We calculate the density, density of states near the Fermi level and mean nearest-neighbour distance of 10 crystals of space group Cmmm with r2SCAN, using VASP, and collect the values in the table below. We take the mean atomic mass from the formula, not from the calculations.

| crystal | mean atomic mass (u) | density (g/cm³) | DOS within 0.2 eV of the Fermi level (states/eV per atom) | mean nearest-neighbour distance (Å) |
|---|---|---|---|---|
| HfMo | 137.2 | 12.552 | 0.97 | 2.777 |
| Ba3Co | 117.7 | 4.145 | 0.94 | 3.004 |
| Ta2NbW3 | 167.7 | 16.562 | 0.74 | 2.780 |
| AgBi3 | 183.7 | 10.666 | 0.52 | 3.312 |
| Al3Ni | 34.9 | 4.200 | 0.37 | 2.611 |
| NbAl6W | 54.8 | 5.973 | 0.35 | 2.689 |
| TiTa2NbC4 | 68.8 | 10.448 | 0.32 | 2.208 |
| BaCr3O4 | 44.7 | 4.660 | 0.25 | 2.100 |
| Al3Cu2Ir | 66.7 | 8.465 | 0.23 | 2.554 |
| HfTiTe4 | 122.8 | 6.668 | 0.22 | 2.766 |

- Crystals with a larger mean nearest-neighbour distance mostly have a higher density of states near the Fermi level as well.
- Counter to this tendency, the density of states near the Fermi level of AgBi3 (0.52 states/eV per atom) is lower than that of HfMo (0.97 states/eV per atom), even though the mean nearest-neighbour distance of AgBi3 is larger (3.312 Å vs 2.777 Å).
- HfMo and HfTiTe4 have nearly the same mean nearest-neighbour distance (2.777 Å and 2.766 Å) but clearly different values of the density of states near the Fermi level (0.97 states/eV per atom and 0.22 states/eV per atom).